### On the ionisation energy and band gap of films that contain scandium

The following table gives the ionisation energy and band gap of 15 films that contain scandium. Every value in it was calculated with r2SCAN in VASP 6.6.1. These values rest on structures that had already been relaxed, using PBEsol rather than the present method.

<table>
<tr><th>crystal</th><th>crystal structure</th><th>film</th><th>ionisation energy (eV)</th><th>band gap (eV)</th></tr>
<tr><td>YScAlN3(11-20)</td><td>P3m1</td><td>8.0 Å</td><td>3.217</td><td>1.1</td></tr>
<tr><td>Y2Sc3N5(010)</td><td>Immm</td><td>9.3 Å</td><td>3.390</td><td>0.5</td></tr>
<tr><td>Sc2GaN3(001)</td><td>I4/mmm</td><td>19.7 Å</td><td>3.584</td><td>0.6</td></tr>
<tr><td>ScN(001)</td><td>rock salt</td><td>13.5 Å</td><td>3.678</td><td>0.3</td></tr>
<tr><td>Sc3AlN4(100)</td><td>I4/mmm</td><td>8.8 Å</td><td>3.711</td><td>0.9</td></tr>
<tr><td>Sc3AlInN5(010)</td><td>Cm</td><td>4.5 Å</td><td>4.124</td><td>2.2</td></tr>
<tr><td>ScAlN2(010)</td><td>Pmmn</td><td>10.9 Å</td><td>4.132</td><td>1.5</td></tr>
<tr><td>YScIn2N4(010)</td><td>Cm</td><td>6.6 Å</td><td>4.163</td><td>0.5</td></tr>
<tr><td>Sc2AlN3(100)</td><td>C2/m</td><td>13.8 Å</td><td>4.223</td><td>1.0</td></tr>
<tr><td>Sc3Ga2N5(100)</td><td>C2/m</td><td>9.0 Å</td><td>4.414</td><td>1.2</td></tr>
<tr><td>ScGaN2(11-20)</td><td>P3m1</td><td>10.1 Å</td><td>4.501</td><td>2.3</td></tr>
<tr><td>ScInSeS(11-20)</td><td>–</td><td>7 Å, Se at the surface</td><td>4.904</td><td>1.3</td></tr>
<tr><td>ScInS2(11-20)</td><td>–</td><td>7 Å, S at the surface</td><td>5.096</td><td>1.1</td></tr>
<tr><td>Sc2BiBrO4(101)</td><td>P4/mmm</td><td>3.6 Å</td><td>5.938</td><td>2.7</td></tr>
<tr><td>Sc2O3(0001)</td><td>R-3c</td><td>9.4 Å</td><td>8.456</td><td>4.6</td></tr>
</table>

The ionisation energy ranges from 3.217 eV for YScAlN3(11-20) up to 8.456 eV for Sc2O3(0001). Broadly, I see band gap and ionisation energy rising and falling together here, in the sense that a larger band gap tends to come with a higher ionisation energy. Compare YScAlN3(11-20) and YScIn2N4(010). The band gap is 1.1 eV for YScAlN3(11-20) and 0.5 eV for YScIn2N4(010), the ionisation energy 3.217 eV and 4.163 eV. Here the crystal with the larger band gap has the lower ionisation energy, contrary to the trend. Splitting the table into the 11 crystals that contain nitrogen and the rest, I find mean values of ionisation energy of 3.922 eV and 6.098 eV.